Maximum shift of a host atom, defect formation energy and outward shift of the neighbours of point defects in crystals that contain germanium

The values of maximum shift of a host atom, defect formation energy and outward shift of the neighbours below were calculated, not measured. They cover 10 point defects in crystals that contain germanium and were obtained with PBEsol in GPAW 26.7.0.

\begin{tabular}{lrrrrr}
\hline
crystal & crystal structure & defect & max. shift of a host atom (Å) & defect formation energy (eV) & mean outward shift of neighbours (Å) \\
\hline
GeTe & R3m & Te vacancy, +1\% biaxial strain in the (0001) plane, cell of 31 atoms & 0.7 & 2.1 & -0.20 \\
Ge3As4 & P31c & As-on-Ge antisite (site 2 of 2), cell of 28 atoms & 0.4 & 0.2 & 0.07 \\
Si3Ge5 & P3m1 & Ge vacancy (site 5 of 5), cell of 31 atoms & 0.3 & 3.0 & -0.26 \\
Ta5Ge3 & I4/mcm & Ta vacancy (4-fold site), cell of 31 atoms & 0.3 & 1.6 & -0.26 \\
GeSb2Te3S & – & Sb vacancy (site 2 of 2), sheet, cell of 27 atoms & 0.2 & 1.8 & -0.06 \\
SiGe & Imm2 & Si vacancy (site 3 of 5), cell of 29 atoms & 0.2 & 2.7 & -0.23 \\
Ge6TeSe5 & Cm & Ge vacancy (site 4 of 4), cell of 35 atoms & 0.2 & 0.7 & 0.04 \\
Si2GeSn & P3m1 & Sn-on-Ge antisite, cell of 36 atoms & 0.1 & 0.1 & 0.13 \\
SiGe5 & P3m1 & Ge-on-Si antisite, cell of 24 atoms & 0.0 & 0.1 & 0.04 \\
SiGe7 & Amm2 & Ge-on-Si antisite, cell of 32 atoms & 0.0 & 0.0 & 0.04 \\
\hline
\end{tabular}

As a tendency, a higher defect formation energy goes with a smaller outward shift of the neighbours. The tendency does not hold for the Te vacancy in GeTe and the Ta vacancy in Ta5Ge3. The Te vacancy in GeTe has a higher defect formation energy (2.1 eV vs. 1.6 eV). Its outward shift of the neighbours is nonetheless larger (-0.20 Å vs. -0.26 Å).

The defect energies refer to the pure elements as the source and sink of atoms. The defects carry no charge.